SIESTA calculations at the LDA level gave the band gap, lattice parameter b and volume per atom of the 17 crystals of space group Pm that contain nitrogen listed here.

| crystal | band gap (eV) | b (Å) | volume per atom (Å³) |
|---|---|---|---|
| AlGa2BN4 | 2.609 | 2.970 | 9.44 |
| Sc4AlInN6 | 0.758 | 3.132 | 10.74 |
| Al3Ga2InN6 | 2.158 | 3.169 | 11.28 |
| ZnAl2SnN4 | 1.027 | 3.219 | 11.69 |
| Si3Ge2SnN8 | 2.579 | 3.034 | 11.75 |
| HfTiMo2N2 | 0.000 | 2.968 | 12.27 |
| Al2Ga3In3N8 | 1.254 | 3.250 | 12.29 |
| Si3GeSn2N8 | 2.093 | 3.087 | 12.35 |
| ScZnAlSnN4 | 1.008 | 3.313 | 12.58 |
| Al3GaIn4N8 | 1.049 | 3.294 | 12.72 |
| AlGa3In4N8 | 0.745 | 3.316 | 12.98 |
| Si3Sn3N8 | 1.445 | 3.124 | 13.02 |
| GaInN2 | 0.525 | 3.329 | 13.13 |
| Al2GaIn5N8 | 0.782 | 3.340 | 13.31 |
| Sc2ZnSnN4 | 0.931 | 3.450 | 13.54 |
| GaInAsN | 0.000 | 3.661 | 18.63 |
| Ba3SrBr2N2 | 1.116 | 3.983 | 26.37 |

The largest lattice parameter b belongs to Ba3SrBr2N2, the smallest to HfTiMo2N2. The lattice parameter b tends to be larger where the volume per atom is larger. One exception: HfTiMo2N2 has a larger volume per atom than Sc4AlInN6 (12.27 Å³ against 10.74 Å³), while its lattice parameter b is smaller (2.968 Å against 3.132 Å). Si3GeSn2N8 and ZnAl2SnN4 also deviate. The volume per atom of Si3GeSn2N8 is larger (12.35 Å³ against 11.69 Å³), but its lattice parameter b, 3.087 Å, is smaller than the 3.219 Å of ZnAl2SnN4. The 3 crystals that contain silicon have a mean lattice parameter b of 3.082 Å, the others one of 3.314 Å. LDA usually gives band gaps below the measured values. With LDA, volumes usually come out slightly too small and densities slightly too large.